## Calculated formation energies across crystals of space group Pmc2_1

For 8 crystals of space group Pmc2_1, we calculated formation energies with PBE as implemented in GPAW, and the results are collected below. The mean atomic mass column is not a result of the calculations but follows from the formula.

| crystal | mean atomic mass (u) | formation energy (eV/atom) |
|---|---|---|
| CaF2 | 26.0 | -3.723 |
| Ta2NbN3 | 82.8 | -1.164 |
| CoPtSi2 | 77.5 | -0.617 |
| PdPtSi2 | 89.4 | -0.585 |
| InAlN2 | 42.5 | -0.581 |
| NiPtSi2 | 77.5 | -0.570 |
| CoPdSi2 | 55.4 | -0.534 |
| CoNiSi2 | 43.4 | -0.523 |

Of all entries, CoNiSi2 has the highest formation energy, at -0.523 eV/atom, and CaF2 the lowest, at -3.723 eV/atom. In this table, the formation energy and the mean atomic mass show no clear relation to each other.